Calculated Debye temperature, elastic constant C13 and shear modulus of crystals of three elements

This table lists the Debye temperature, elastic constant C13 and shear modulus of 19 crystals of three elements. All values were calculated with PET-OMat-S in UPET.

```
crystal             elastic Debye temperature (K)  C13 (GPa)  shear modulus (GPa)
Li2VS2 (P-4m2)                             322.90         22                   15
Cd5Se2S3 (I-4m2)                           205.11         43                   17
ScInS2 (P6_3/mmc)                          295.17         28                   26
Fe2CoPd (P-6m2)                            276.18         89                   33
LuGa2Pt (P4/mmm)                           221.18         69                   35
ZnGeAs2 (I-42d)                            313.81         40                   38
CoPd2Si6 (P-3m1)                           364.68        110                   39
CoCu2Ag (P4/mmm)                           313.81        113                   46
Si3Pb3N8 (P-6)                             374.92         31                   51
LaInN2 (P4/mmm)                            373.94         91                   58
Ti3Al2W3 (R32)                             345.38        129                   66
CrCoSi (P6_3/mmc)                          480.45         99                   71
Mn2FeNi (P4mm)                             444.90         94                   76
RuMo3Si4 (P-6m2)                           497.65        189                   96
Ti4CrN3 (P6_3/mmc)                         633.44        131                   96
Ru2SiGe (P4/mmm)                           449.17        126                   96
Co2NiPt (P4/mmm)                           405.68        128                  101
Co2IrRu (P4/mmm)                           458.12        174                  142
ZrWN2 (P-3m1)                              612.42        176                  194
```

In this set, ZrWN2 has the highest shear modulus: 194 GPa. Li2VS2 lies at the other end, with 15 GPa. The shear modulus and the Debye temperature tend to rise together in this table. A crystal with a higher shear modulus will most often have a higher Debye temperature. A few may break the pattern.

Not every pair follows the trend. For LuGa2Pt the shear modulus is 35 GPa and the Debye temperature is 221.18 K. For Li2VS2 they are 15 GPa and 322.90 K. So LuGa2Pt has the higher shear modulus, but its Debye temperature is lower. The mean shear modulus is 19 GPa for the 3 crystals that contain sulfur. It is 77 GPa for the others in the table.